**Calculated maximum zone-centre phonon frequency without LO shift and minimum optical phonon frequency of crystals of space group Cmmm**

Calculations with SevenNet-0 in SevenNet 0.13.0 were performed for 10 crystals of space group Cmmm, and the resulting maximum zone-centre phonon frequency without LO shift and minimum optical phonon frequency are collected in the table below.

| crystal | max. phonon at Γ, no LO shift (cm⁻¹) | min. optical phonon at Γ (cm⁻¹) |
|---|---|---|
| W2SO9 | 947.5 | -788.57 |
| InCuF4 | 402.5 | -67.81 |
| Ge3SnS4 | 220.7 | -178.87 |
| Sr2I2O | 331.8 | 21.40 |
| LiNiF4 | 466.9 | 44.67 |
| Ba3Ti2SnO9 | 678.2 | -276.79 |
| FeNi9Pt2 | 252.0 | 59.29 |
| NbAl3O7 | 1009.7 | -352.31 |
| VBO4 | 937.8 | -618.30 |
| ZrHfN | 477.3 | -38.05 |

For most entries, a higher maximum zone-centre phonon frequency without LO shift is accompanied by a lower minimum optical phonon frequency. This does not hold for LiNiF4 and Ge3SnS4. The maximum zone-centre phonon frequency without LO shift of LiNiF4 is higher (466.9 cm⁻¹ against 220.7 cm⁻¹), but its minimum optical phonon frequency is higher (44.67 cm⁻¹ against -178.87 cm⁻¹).

Imaginary phonon frequencies are reported in the table as negative values and are taken to mean that the structure, as given, is not stable.